# The minimum direct gap and volume per atom of crystals that contain antimony, as calculated

Below are the minimum direct gap and volume per atom of 12 crystals that contain antimony, all calculated with LDA in VASP.

| crystal | minimum direct gap (eV) | volume per atom (Å³) |
|---|---|---|
| NaSbF4 (R-3m) | 3.7 | 13.38 |
| ScNbCo2Sb2 (R3m) | 1.2 | 17.06 |
| NaLi2Sb (Heusler) | 2.0 | 18.48 |
| IrSbS (Pmn2_1) | 0.9 | 18.79 |
| Al5SbAs2P2 (I-4m2) | 1.0 | 22.64 |
| Al3SbAsP (P3m1) | 0.6 | 23.64 |
| Al4Sb2AsP (I-4) | 1.1 | 24.73 |
| Al2In2SbAs3 (Pm) | 0.4 | 26.21 |
| Al2GaSb3 (Imm2) | 1.0 | 28.48 |
| SrMg2Sb2 (P-3m1) | 1.5 | 28.80 |
| Al3InSb4 (P-4m2) | 1.0 | 29.93 |
| Cs2LiSbI6 (Fm-3m) | 2.1 | 38.90 |

Cs2LiSbI6 has the largest volume per atom in the table, at 38.90 Å³, and NaSbF4 the smallest, at 13.38 Å³. The volume per atom and the minimum direct gap don't seem to be related in any clear way here.